Calculated Young's modulus and volume per atom for 14 crystals of two elements (PBEsol, VASP).

```
crystal    structure  Young's modulus (GPa)  volume per atom (Å³)
CsCl        P6_3/mmc                   7.26                 50.54
NaSn          P4/mmm                  49.99                 25.25
Mg3Bi     Cu3Au type                  40.40                 23.75
Sc7Ti          P-6m2                  90.63                 22.57
Zr3Sn          Pm-3n                 113.67                 21.60
ZrP        rock salt                 203.12                 17.94
TiTa            Cmmm                 118.35                 17.02
Zn6Mo          Fm-3m                 130.14                 15.59
AuRu         WC type                 176.41                 15.16
TaV2     cubic Laves                 114.42                 14.61
Pd5Mo          P-62m                 179.36                 14.52
CoAs       NiAs type                 217.95                 13.22
FeS2            Pa-3                 356.70                 12.61
FeF2          rutile                  89.72                 11.73
```

Where the volume per atom is larger, the Young's modulus tends to be lower. Compare ZrP with FeF2: ZrP has the larger volume per atom (17.94 Å³ against 11.73 Å³) but the higher Young's modulus (203.12 GPa against 89.72 GPa). Of all entries, CsCl shows the largest volume per atom (50.54 Å³) and FeF2 the smallest (11.73 Å³).